Table of density and maximum zone-centre phonon frequency without LO shift for crystals that contain fluorine

Below are density and maximum zone-centre phonon frequency without LO shift of 10 crystals that contain fluorine, all computed with PET-MAD-S 1.6 using UPET 0.3.1.

```json
[
  {"crystal": "BeCdF4 (Cmmm)", "density (g/cm³)": 4.93, "max. phonon at Γ, no LO shift (cm⁻¹)": 815.00},
  {"crystal": "SnPb3F10 (Pmmm)", "density (g/cm³)": 7.95, "max. phonon at Γ, no LO shift (cm⁻¹)": 490.54},
  {"crystal": "Na2ScAgF6 (Fm-3m)", "density (g/cm³)": 3.22, "max. phonon at Γ, no LO shift (cm⁻¹)": 570.19},
  {"crystal": "CuPbPF (P4/mmm)", "density (g/cm³)": 6.97, "max. phonon at Γ, no LO shift (cm⁻¹)": 363.06},
  {"crystal": "KInF4 (I-4m2)", "density (g/cm³)": 3.82, "max. phonon at Γ, no LO shift (cm⁻¹)": 536.54},
  {"crystal": "KNa2InF6 (Fm-3m)", "density (g/cm³)": 2.86, "max. phonon at Γ, no LO shift (cm⁻¹)": 549.59},
  {"crystal": "K2HgCl2F2 (I4/mmm)", "density (g/cm³)": 3.36, "max. phonon at Γ, no LO shift (cm⁻¹)": 418.13},
  {"crystal": "RbCdF3 (cubic perovskite)", "density (g/cm³)": 4.94, "max. phonon at Γ, no LO shift (cm⁻¹)": 429.09},
  {"crystal": "InF3 (R-3c)", "density (g/cm³)": 4.93, "max. phonon at Γ, no LO shift (cm⁻¹)": 589.05},
  {"crystal": "Cs2IF (P4/mbm)", "density (g/cm³)": 4.18, "max. phonon at Γ, no LO shift (cm⁻¹)": 188.70}
]
```

Of all entries, SnPb3F10 has the highest density, at 7.95 g/cm³, and KNa2InF6 the lowest, at 2.86 g/cm³. No clear link between the maximum zone-centre phonon frequency without LO shift and the density appears here. Mean density: 3.35 g/cm³ for the 3 crystals that contain potassium, 5.30 g/cm³ for the others.